The table below lists the maximum shift of a host atom, defect formation energy and outward shift of the neighbours of 13 point defects in crystals that contain calcium, all calculated with SevenNet-0 in SevenNet 0.13.0.

```
crystal,crystal structure,defect,max. shift of a host atom (Å),defect formation energy (eV),mean outward shift of neighbours (Å)
CaSO4,Cmcm,"S vacancy, cell of 35 atoms",0.20,13.8,-0.2
CaSeO4,I4_1/a,"Ca vacancy, cell of 23 atoms",0.16,10.4,0.1
K2CaC2O6,R-3m,"C vacancy, cell of 32 atoms",0.61,7.7,-0.1
CaMg4O5,R-3m,"Ca vacancy, cell of 39 atoms",0.11,6.5,0.1
CaGa2S4,Cccm,"Ga-on-Ca antisite, cell of 28 atoms",0.06,4.4,0.1
CaBr2,–,"Br vacancy, sheet, cell of 35 atoms",0.41,2.8,0.4
Na3CaLuSe4,P-43m,"Na-on-Lu antisite, cell of 36 atoms",0.41,2.7,0.4
CaB6,Pm-3m,"B vacancy, cell of 55 atoms",0.10,2.3,0.0
CaAgP,P-62m,"P vacancy (next to 6 Ag and 3 Ca), cell of 26 atoms",0.13,1.2,0.0
Ca2In8Ag,P4/mmm,"In vacancy (site 2 of 3), cell of 32 atoms",0.10,0.6,0.0
CaAl2Ni3,P6/mmm,"Al-on-Ni antisite, cell of 36 atoms",0.13,0.0,0.0
CaH2,Pnma,"H vacancy (4-fold site), cell of 23 atoms",0.13,-0.2,0.1
CaAl9CoAu,P-6m2,"Co-on-Al antisite (10-fold site), cell of 24 atoms",0.43,-0.4,-0.2
```

In terms of maximum shift of a host atom, the Ga-on-Ca antisite in CaGa2S4 sits at the low end with 0.06 Å and the C vacancy in K2CaC2O6 at the high end with 0.61 Å. There is no clear pattern linking the maximum shift of a host atom to the outward shift of the neighbours in this table.

All defects here are neutral. Their energies assume that atoms are exchanged with the pure elements.